# Crystals that contain tellurium: formation energy, mean nearest-neighbour distance and band gap

We calculated the formation energy, mean nearest-neighbour distance and band gap for 8 crystals that contain tellurium, using PBEsol in Quantum ESPRESSO, and collected the results in the table that follows. We didn't calculate the mean atomic mass. You can read it off the chemical formula.

| crystal | formation energy (eV/atom) | mean atomic mass (u) | mean nearest-neighbour distance (Å) | band gap (eV) |
|---|---|---|---|---|
| SrCaTe2 (R-3m) | −1.691 | 95.72 | 3.198 | 1.4 |
| MnCdTeSe (R3m) | −0.241 | 93.48 | 2.622 | 0.3 |
| Mg6TeSeS4 (P3m1) | −1.257 | 40.05 | 2.480 | 1.1 |
| GeSb2Te4 (I-4m2) | −0.007 | 118.08 | 2.968 | 0.0 |
| Li2FeP2Te6 (P312) | −0.186 | 81.57 | 2.542 | 0.0 |
| CaSc2Te2Se2 (P2/m) | −1.554 | 77.59 | 2.748 | 0.3 |
| HgGeTe2 (R-3m) | −0.077 | 132.10 | 2.945 | 0.0 |
| Pb5TeS4 (I4/m) | −0.492 | 129.18 | 2.915 | 0.2 |

The mean atomic mass and the mean nearest-neighbour distance go the same way on the whole, in that the higher the one, the larger the other, as a rule rather than without fail. The tendency does not hold for every pair. HgGeTe2 has the higher mean atomic mass (132.10 u against 95.72 u for SrCaTe2), yet its mean nearest-neighbour distance of 2.945 Å is smaller than that of SrCaTe2, at 3.198 Å. Of all the crystals here, the mean nearest-neighbour distance is largest for SrCaTe2 (3.198 Å) and smallest for Mg6TeSeS4 (2.480 Å).

Band gaps calculated with PBEsol usually come out smaller than measured ones. Some of these crystals exist only on paper, and calculations of this kind don't show whether all of them can be made.